# Mean nearest-neighbour distance, work function and density of states near the Fermi level of films with (110) faces

Table below has 7 films with (110) faces. Columns: mean nearest-neighbour distance, work function and density of states near the Fermi level. All values calculated with PBEsol in VASP.

```
crystal        crystal structure                     film  mean nearest-neighbour distance (Å)  work function (eV)  DOS within 0.2 eV of the Fermi level (states/eV per atom)
NiW(110)                  P4/mmm                    7.5 Å                                2.523                 4.5                                                       0.92
CoNiPdPt(110)               P4mm                    7.5 Å                                2.520                 5.1                                                       1.32
Ni(110)                      fcc                   11.0 Å                                2.394                 4.6                                                       1.81
MnAu4(110)                  I4/m                    4.5 Å                                2.686                 5.1                                                       0.32
Sn(110)                        –  12 Å, Sn at the surface                                2.999                 4.4                                                       0.57
AlFe(110)              CsCl type                    8.0 Å                                2.474                 4.6                                                       0.98
CaAlPd2(110)                   –   9 Å, Ca at the surface                                2.603                 2.8                                                       0.45
```

For density of states near the Fermi level, Ni(110) is at the top with 1.81 states/eV per atom and MnAu4(110) at the bottom with 0.32 states/eV per atom. Where the density of states near the Fermi level is higher, the mean nearest-neighbour distance is mostly smaller. Compare CoNiPdPt(110) and AlFe(110). CoNiPdPt(110) has the higher density of states near the Fermi level, 1.32 states/eV per atom against 0.98 states/eV per atom. But its mean nearest-neighbour distance is larger, 2.520 Å against 2.474 Å. Split the table. The 3 crystals that contain nickel have a mean density of states near the Fermi level of 1.35 states/eV per atom. The remaining ones have 0.58 states/eV per atom.